Zinc-doped crystals: distance to the site's neighbours, change in volume per atom and substitution energy

Calculations with PET-MAD-S 1.6 in UPET give the distance to the site's neighbours, change in volume per atom and substitution energy for the 8 zinc-doped crystals in the table below.

```
crystal     crystal structure                      defect  mean distance to neighbours (Å)  change in volume (%)  substitution energy (eV)
Hf2CuSb3                P-4m2  Zn-doped, cell of 24 atoms                             2.91                  0.56                    −0.378
Ca4Ag2PbBi               R-3m  Zn-doped, cell of 32 atoms                             3.52                 −0.04                     0.223
Al3NiCuPt                 R3m  Zn-doped, cell of 24 atoms                             2.70                 −0.10                     0.710
YAl3               Cu3Au type  Zn-doped, cell of 32 atoms                             2.99                 −0.17                     0.130
Al3Ga2                   C2/m  Zn-doped, cell of 40 atoms                             2.83                 −0.30                    −0.105
AuSn                NiAs type  Zn-doped, cell of 32 atoms                             2.84                 −0.31                     0.202
GaIn                CsCl type  Zn-doped, cell of 32 atoms                             3.01                 −0.54                     0.070
La4InTe3               I4/mmm  Zn-doped, cell of 32 atoms                             3.19                 −0.91                     0.640
```

Knowing the change in volume per atom of a crystal in this table tells us little about its substitution energy. Of all the crystals in the table, Zn-doped Hf2CuSb3 has the largest change in volume per atom, 0.56 %, and Zn-doped La4InTe3 the smallest, −0.91 %. We consider neutral defects only, with energies for atoms exchanged with the pure elements.